## Table of mean nearest-neighbour distance and net spin moment per atom for films with (010) faces

The table lists the mean nearest-neighbour distance and net spin moment per atom of 7 films with (010) faces, calculated with PBEsol in VASP.

```
crystal         crystal structure                     film  mean nearest-neighbour distance (Å)  net moment per atom (μB)
VO2(010)                     Pnma                    5.7 Å                                 1.77                     0.333
Zr2VN3(010)                  Immm                    4.5 Å                                 2.14                     0.201
La2FeS2O2(010)               C2/m                    7.8 Å                                 2.19                     0.571
CoNi2Si3(010)                   –  10 Å, Co at the surface                                 2.29                     0.046
Ni3Pd(010)                 P2_1/m                    3.6 Å                                 2.37                     0.649
FeCo(010)                    Cmmm                   16.0 Å                                 2.39                     2.170
CrSb2(010)                   Pnnm                   13.5 Å                                 2.68                     0.932
```

The largest mean nearest-neighbour distance in the table belongs to CrSb2(010) (2.68 Å), the smallest mean nearest-neighbour distance to VO2(010) (1.77 Å). Crystals with a larger mean nearest-neighbour distance tend to have a larger net spin moment per atom as well. Compared with VO2(010), CoNi2Si3(010) has a larger mean nearest-neighbour distance (2.29 Å versus 1.77 Å) and yet a smaller net spin moment per atom (0.046 μB versus 0.333 μB). Ni3Pd(010) and FeCo(010) nearly match in mean nearest-neighbour distance (2.37 Å, 2.39 Å) but not in net spin moment per atom (0.649 μB, 2.170 μB).